Density, minimum direct gap and mean nearest-neighbour distance of crystals that contain oxygen from calculation

For this numerical experiment the density, minimum direct gap and mean nearest-neighbour distance of 6 crystals that contain oxygen were calculated with LAK, using VASP 6.6.1, and the results are collected in the following table.

```json
[
  {"crystal": "TiGeN2O (Cc)", "density (g/cm³)": 3.4, "minimum direct gap (eV)": 3.094, "mean nearest-neighbour distance (Å)": 1.821},
  {"crystal": "WPb2TeO8 (I-4)", "density (g/cm³)": 7.5, "minimum direct gap (eV)": 3.334, "mean nearest-neighbour distance (Å)": 1.960},
  {"crystal": "K2WSnO6 (Fm-3m)", "density (g/cm³)": 6.2, "minimum direct gap (eV)": 3.335, "mean nearest-neighbour distance (Å)": 2.125},
  {"crystal": "HfSnO4 (Pnc2)", "density (g/cm³)": 8.2, "minimum direct gap (eV)": 3.904, "mean nearest-neighbour distance (Å)": 2.034},
  {"crystal": "BaSrScSbO6 (R3)", "density (g/cm³)": 5.9, "minimum direct gap (eV)": 4.545, "mean nearest-neighbour distance (Å)": 2.163},
  {"crystal": "Ba2TaInO6 (Fm-3m)", "density (g/cm³)": 7.5, "minimum direct gap (eV)": 4.916, "mean nearest-neighbour distance (Å)": 2.216}
]
```

The mean nearest-neighbour distance of Ba2TaInO6, 2.216 Å, is the largest in the set, whereas that of TiGeN2O, 1.821 Å, is the smallest. On the whole, the mean nearest-neighbour distance is larger where the minimum direct gap is larger, even if not every pair of crystals follows this pattern. Not all crystals follow the trend, as HfSnO4 and K2WSnO6 show. The minimum direct gap is larger for HfSnO4 (3.904 eV versus 3.335 eV), but the mean nearest-neighbour distance of HfSnO4, 2.034 Å, is smaller than that of K2WSnO6, 2.125 Å.